The table covers 8 crystals of space group Pmmm. Its columns give the bulk modulus, volume per atom and shear modulus, computed with MACE-MPA-0 in MACE. Unlike the other values, the mean atomic mass is simply worked out from the formula.

```
crystal      bulk modulus (GPa)  mean atomic mass (u)  volume per atom (Å³)  shear modulus (GPa)
VMnB4                    251.14                  24.9                  7.60               196.10
ZrNb3O8                  213.70                  41.5                 12.52                66.31
ScAlIn2N4                192.03                  44.7                 11.57               107.07
MgZnCdSnO4               118.69                  48.1                 12.76                34.64
TaNbAl12Mo2              158.68                  49.3                 14.98               100.63
Y3ScIn2N6                154.92                  52.1                 13.74               103.15
MnNi2Pt                  180.94                  91.9                 12.91                81.15
Sn4Se3S                   49.57                  93.0                 27.08                19.79
```

The largest volume per atom belongs to Sn4Se3S, with 27.08 Å³. The smallest volume per atom belongs to VMnB4, with 7.60 Å³. Compare the volume per atom with the mean atomic mass. In most cases the crystal whose volume per atom is larger also has the higher mean atomic mass. Compare TaNbAl12Mo2 and MnNi2Pt. TaNbAl12Mo2 has the larger volume per atom, 14.98 Å³ against 12.91 Å³. But its mean atomic mass, 49.3 u, is lower than the 91.9 u of MnNi2Pt. Compare MgZnCdSnO4 and MnNi2Pt. The volume per atom is nearly equal, 12.76 Å³ against 12.91 Å³, but the mean atomic mass is not: 48.1 u for MgZnCdSnO4, 91.9 u for MnNi2Pt.